**Table of volume per atom, formation energy and elastic constant C12 for crystals that contain arsenic**

For 10 crystals that contain arsenic, the volume per atom, formation energy and elastic constant C12 given here were calculated with PBEsol, using VASP 6.6.1.

```json
[
  {"crystal": "BaBe2As2", "structure": "I4/mmm", "volume per atom (Å³)": 19.2, "formation energy (eV/atom)": -0.6532, "C12 (GPa)": 17.45},
  {"crystal": "In2CuAsTe2", "structure": "I-4m2", "volume per atom (Å³)": 29.2, "formation energy (eV/atom)": -0.2117, "C12 (GPa)": 27.55},
  {"crystal": "Al2AgAsSe2", "structure": "I-4m2", "volume per atom (Å³)": 23.8, "formation energy (eV/atom)": -0.5032, "C12 (GPa)": 33.28},
  {"crystal": "Al4Bi2SbAs", "structure": "P-42m", "volume per atom (Å³)": 28.8, "formation energy (eV/atom)": -0.0493, "C12 (GPa)": 39.50},
  {"crystal": "InAs", "structure": "wurtzite", "volume per atom (Å³)": 28.3, "formation energy (eV/atom)": -0.1879, "C12 (GPa)": 41.97},
  {"crystal": "LiAsO3", "structure": "R-3c", "volume per atom (Å³)": 11.0, "formation energy (eV/atom)": -1.3872, "C12 (GPa)": 44.85},
  {"crystal": "B2SbAs", "structure": "P3m1", "volume per atom (Å³)": 15.8, "formation energy (eV/atom)": 0.2480, "C12 (GPa)": 52.54},
  {"crystal": "Cd2AsH", "structure": "P4/mmm", "volume per atom (Å³)": 17.9, "formation energy (eV/atom)": 0.1898, "C12 (GPa)": 77.81},
  {"crystal": "HfTiAsC", "structure": "P4/mmm", "volume per atom (Å³)": 15.0, "formation energy (eV/atom)": -0.3792, "C12 (GPa)": 137.93},
  {"crystal": "CuAsN2", "structure": "I-42d", "volume per atom (Å³)": 11.1, "formation energy (eV/atom)": 0.3476, "C12 (GPa)": 143.56}
]
```

As a rule, though with some exceptions, the crystals with the larger volumes per atom have the lower elastic constants C12. Al4Bi2SbAs goes against this trend. Its volume per atom is larger than that of BaBe2As2, 28.8 Å³ against 19.2 Å³. Yet its elastic constant C12 is higher, 39.50 GPa against 17.45 GPa. Cd2AsH and LiAsO3 form a further exception. The volume per atom of Cd2AsH is larger (17.9 Å³ versus 11.0 Å³), while its elastic constant C12 (77.81 GPa) is higher than that of LiAsO3 (44.85 GPa). LiAsO3 and CuAsN2 have nearly the same volume per atom, 11.0 Å³ and 11.1 Å³, but clearly different elastic constants C12, 44.85 GPa and 143.56 GPa. At 143.56 GPa, the elastic constant C12 of CuAsN2 is the highest listed here. The lowest value, 17.45 GPa, is that of BaBe2As2.